**Density of states near the Fermi level and formation energy in crystals that contain bromine**

Below are density of states near the Fermi level and formation energy for 8 crystals that contain bromine. The values come from rVV10 calculations run in the unnamed plane-wave code.

```json
[
  {"crystal": "SbBr3O (C2/m)", "DOS within 0.2 eV of the Fermi level (states/eV per atom)": 0.25, "formation energy (eV/atom)": -0.80},
  {"crystal": "Al2BrN (P-6m2)", "DOS within 0.2 eV of the Fermi level (states/eV per atom)": 0.06, "formation energy (eV/atom)": -0.62},
  {"crystal": "LuSnPBr (R3m)", "DOS within 0.2 eV of the Fermi level (states/eV per atom)": 0.60, "formation energy (eV/atom)": -0.93},
  {"crystal": "AgPbSBr (P4/nmm)", "DOS within 0.2 eV of the Fermi level (states/eV per atom)": 0.18, "formation energy (eV/atom)": -0.26},
  {"crystal": "Cd2FeBr5Cl (P3m1)", "DOS within 0.2 eV of the Fermi level (states/eV per atom)": 0.40, "formation energy (eV/atom)": -0.99},
  {"crystal": "CoSBr (Pmmn)", "DOS within 0.2 eV of the Fermi level (states/eV per atom)": 0.28, "formation energy (eV/atom)": -0.59},
  {"crystal": "TiGaS2Br2 (Pmm2)", "DOS within 0.2 eV of the Fermi level (states/eV per atom)": 0.48, "formation energy (eV/atom)": -1.13},
  {"crystal": "ZrPtAs2Br2 (Pm)", "DOS within 0.2 eV of the Fermi level (states/eV per atom)": 0.26, "formation energy (eV/atom)": -0.74}
]
```

LuSnPBr has the highest density of states near the Fermi level in the table, 0.60 states/eV per atom. Al2BrN has the lowest, 0.06 states/eV per atom. Crystals with a higher formation energy mostly have a lower density of states near the Fermi level. Against the trend, CoSBr has a higher formation energy than SbBr3O, -0.59 eV/atom against -0.80 eV/atom, and a density of states near the Fermi level that is higher, 0.28 states/eV per atom against 0.25 states/eV per atom.

Not all of these crystals need be possible to make, and such calculations do not settle it. Some exist only on paper.